### Computed ionisation energy, electron affinity and minimum direct gap of films that contain cadmium

Below are ionisation energy, electron affinity and minimum direct gap of 6 films that contain cadmium, calculated with MS2 using VASP. The crystal structures were relaxed beforehand with PBEsol.

| crystal | crystal structure | film | ionisation energy (eV) | electron affinity (eV) | minimum direct gap (eV) |
|---|---|---|---|---|---|
| CdGeAs2(110) | I-42d | 8.4 Å | 5.10 | 4.409 | 0.943 |
| Cd3Se2S(10-10) | – | 11 Å, S at the surface | 5.99 | 4.404 | 1.588 |
| CdSe(110) | zinc blende | 12.9 Å | 5.84 | 4.360 | 1.481 |
| Cd3TeSe2(10-10) | – | 11 Å, Te at the surface | 5.19 | 4.192 | 0.997 |
| Cd3Te2Se(110) | – | 14 Å, Se at the surface | 5.47 | 4.178 | 1.290 |
| CdTe(110) | – | 14 Å, Te at the surface | 5.37 | 3.847 | 1.519 |

- As a rule, the entries with a larger minimum direct gap are also those with a higher ionisation energy.
- The trend does not hold for CdTe(110) and CdSe(110). Although the minimum direct gap of CdTe(110) is larger (1.519 eV versus 1.481 eV), its ionisation energy is lower (5.37 eV versus 5.84 eV).
- Averaged over the 3 crystals that contain tellurium, the ionisation energy is 5.34 eV. The remaining crystals average 5.64 eV.